**Crystals that contain molybdenum: maximum zone-centre phonon frequency without LO shift and transverse speed of sound**

The maximum zone-centre phonon frequency without LO shift and transverse speed of sound given here for 11 crystals that contain molybdenum are computed values. They come from PET-MAD-S 1.6 calculations carried out with UPET 0.3.1. The calculations do not establish that each crystal can be made. Some of the crystals exist only on paper.

| crystal | structure | max. phonon at Γ, no LO shift (cm⁻¹) | transverse speed of sound (km/s) |
|---|---|---|---|
| PtWMo2 | Amm2 | 214.9 | 2.431 |
| HfTiMo2S8 | C2/m | 389.7 | 2.753 |
| W3MoSi7Ge | Cm | 436.9 | 4.264 |
| TaWMoN3 | R3 | 504.0 | 3.251 |
| HfMoSiN | R3m | 527.0 | 2.817 |
| W2MoN3 | P-62m | 570.6 | 2.981 |
| VMoC2 | R3m | 602.0 | 2.841 |
| Hf3Mo3C2N4 | P3m1 | 609.0 | 3.803 |
| NbMoSiC | R3m | 625.5 | 3.486 |
| Ti3Al2Mo3C4 | P-3m1 | 634.1 | 4.239 |
| Ti2VMoN4 | Cm | 645.0 | 4.662 |

Of all crystals listed, Ti2VMoN4 has the highest transverse speed of sound (4.662 km/s). PtWMo2 has the lowest transverse speed of sound (2.431 km/s). Crystals with a higher transverse speed of sound tend to have a higher maximum zone-centre phonon frequency without LO shift. The trend is not strict. W3MoSi7Ge and VMoC2 run against this trend. W3MoSi7Ge has the higher transverse speed of sound (4.264 km/s against 2.841 km/s). Yet its maximum zone-centre phonon frequency without LO shift is lower, at 436.9 cm⁻¹ against 602.0 cm⁻¹. Compare W3MoSi7Ge and Ti3Al2Mo3C4. Their transverse speeds of sound are 4.264 km/s and 4.239 km/s, nearly equal. Their maximum zone-centre phonon frequencies without LO shift are 436.9 cm⁻¹ and 634.1 cm⁻¹, clearly different. The 3 crystals that contain titanium have a mean transverse speed of sound of 3.885 km/s. For the others, the mean is 3.234 km/s.